The table below has 15 crystals of space group Cmmm in it. The columns are bulk modulus, Poisson's ratio and mean nearest-neighbour distance. None of it is measured. It all comes from MACE-MPA-0 runs in MACE.

```
crystal       bulk modulus (GPa)  Poisson's ratio  mean nearest-neighbour distance (Å)
NaLiTa2Se6                    63            0.320                                2.644
In3Ni2Cu                      87            0.292                                2.645
Mn2AlGa2                     101            0.334                                2.589
LaNi4Pd                      117            0.301                                2.536
InFe5                        151            0.307                                2.489
MgNb2O6                      154            0.291                                1.979
ZnGe3O4                      159            0.419                                2.282
BiAsO4                       160            0.326                                1.947
Ba2SrHf2TiO9                 163            0.250                                2.191
FeCo2Ni                      170            0.323                                2.498
GaFe2B2                      180            0.263                                2.003
ZrGe3O8                      184            0.262                                1.934
ScTaO4                       187            0.293                                2.013
TiIrO4                       207            0.345                                1.998
Zr3VN4                       213            0.276                                2.233
```

The mean nearest-neighbour distance and the bulk modulus mostly pull in opposite directions. The crystals with the larger mean nearest-neighbour distance tend to have the lower bulk modulus. Here's an exception. The mean nearest-neighbour distance of Zr3VN4, 2.233 Å, is larger than the 1.947 Å of BiAsO4. Even so, the bulk modulus of Zr3VN4 is higher: 213 GPa, where BiAsO4 has 160 GPa.

Another exception is FeCo2Ni and MgNb2O6. Of the two, FeCo2Ni has the larger mean nearest-neighbour distance, 2.498 Å to 1.979 Å. Yet the bulk modulus of FeCo2Ni is higher, 170 GPa to 154 GPa. Split the table. The 7 crystals that contain oxygen have a mean bulk modulus of 173 GPa. The others have 135 GPa.